For 6 crystals of three elements the maximum atomic spin moment and volume per atom were computed with r2SCAN, using VASP, and the results are listed below.

```
crystal                    max. spin moment of an atom (μB)  volume per atom (Å³)
VWO4 (Pnc2)                                           2.088                10.798
RbCoCl3 (P6_3/mmc)                                    2.588                25.201
CsMoF3 (cubic perovskite)                             3.451                18.247
ZrFeCo (Imma)                                         2.514                14.407
Hf3Cr3C4 (P3m1)                                       2.666                12.914
Ca2RuO4 (Cmce)                                        1.452                12.499
```

In most cases, a crystal whose volume per atom is larger also has a maximum atomic spin moment that is larger. The trend does not hold everywhere. RbCoCl3 has a larger volume per atom than CsMoF3 (25.201 Å³ vs. 18.247 Å³), and still its maximum atomic spin moment (2.588 μB) is smaller than that of CsMoF3 (3.451 μB).